Using GPAW at the PBE+D3(BJ) level, we computed the formation energies of 10 crystals that contain niobium. The table collects these results. The column with the mean atomic mass comes straight from the formula, not from the calculations.

```
crystal,structure,mean atomic mass (u),formation energy (eV/atom)
NbWS4,Pmma,67.50,-1.069
Nb2Se3S,P3m1,75.80,-0.935
NbWSe4,P-3m1,98.77,-0.698
TaNbS4,Cm,67.02,-1.188
Nb2Pt3Se9S,P3m1,100.92,-0.536
NbVMo2S8,P-6m2,49.35,-1.043
NbW3Se3S5,Pm,86.80,-0.864
NbWMo2S8,P-6m2,60.43,-1.036
Nb2WMoS8,Cm,60.17,-1.087
HfNbSe4,C2/m,97.88,-1.049
```

The formation energy is highest for Nb2Pt3Se9S, at -0.536 eV/atom, and lowest for TaNbS4, at -1.188 eV/atom. In most cases, the crystal with the higher mean atomic mass also has the higher formation energy. TaNbS4 and NbVMo2S8 go against this. The mean atomic mass is higher for TaNbS4 (67.02 u) than for NbVMo2S8 (49.35 u), whereas the formation energy of TaNbS4, -1.188 eV/atom, is lower than that of NbVMo2S8, -1.043 eV/atom. With a mean atomic mass of 98.77 u and 97.88 u, NbWSe4 and HfNbSe4 are almost alike in this respect. Their formation energy is not: -0.698 eV/atom against -1.049 eV/atom. Among the crystals that contain selenium, 5 in number, the formation energy averages -0.816 eV/atom. The other crystals average -1.085 eV/atom.

A calculation like this cannot show that a crystal can be made, and some of the crystals listed have so far existed only on paper.